**Point defects in crystals that contain silicon: distance to the site's neighbours and change in volume per atom**

For 15 point defects in crystals that contain silicon we calculated the distance to the site's neighbours and change in volume per atom with PBEsol, using GPAW. The results are collected in the table below.

```
crystal    crystal structure                      defect  mean distance to neighbours (Å)  change in volume (%)
SiGe                    Pmma  Ta-doped, cell of 32 atoms                            2.508                   1.4
Si3Ge5Sn2                R3m                    16.7% Ga                            2.429                  −1.9
NiRuSi2                 P2_1                      25% Fe                            2.581                  −2.2
Co4Si3Ge                  R3  Ru-doped, cell of 32 atoms                            2.594                   1.5
BeSiP2                   R3m                       25% B                            2.046                  −5.2
Si                   diamond  As-doped, cell of 32 atoms                            2.423                   0.0
Si7Ge                   Amm2  Ga-doped, cell of 32 atoms                            2.410                   0.2
Si2Ge9Sn                P3m1  Sb-doped, cell of 48 atoms                            2.633                   0.3
Ru4SiGe3                  R3  Ir-doped, cell of 32 atoms                            2.766                   0.3
Si3Ge                     R3  Bi-doped, cell of 24 atoms                            2.679                   2.7
Si3Sn                  P-4m2  As-doped, cell of 32 atoms                            2.442                  −1.7
Si4Ge3                  Imm2   B-doped, cell of 28 atoms                            2.082                  −3.2
RuSi                   P2_13                      25% Al                            2.690                   0.9
Si5C3                  P-43m   B-doped, cell of 32 atoms                            1.922                  −3.5
SiGe7                   P3m1  Bi-doped, cell of 32 atoms                            2.708                   3.4
```

Crystals with a larger distance to the site's neighbours generally have a larger change in volume per atom as well. This tendency is not without exceptions. NiRuSi2 with 25% Fe has a larger distance to the site's neighbours than Ga-doped Si7Ge (2.581 Å against 2.410 Å), yet its change in volume per atom is smaller (−2.2 % against 0.2 %).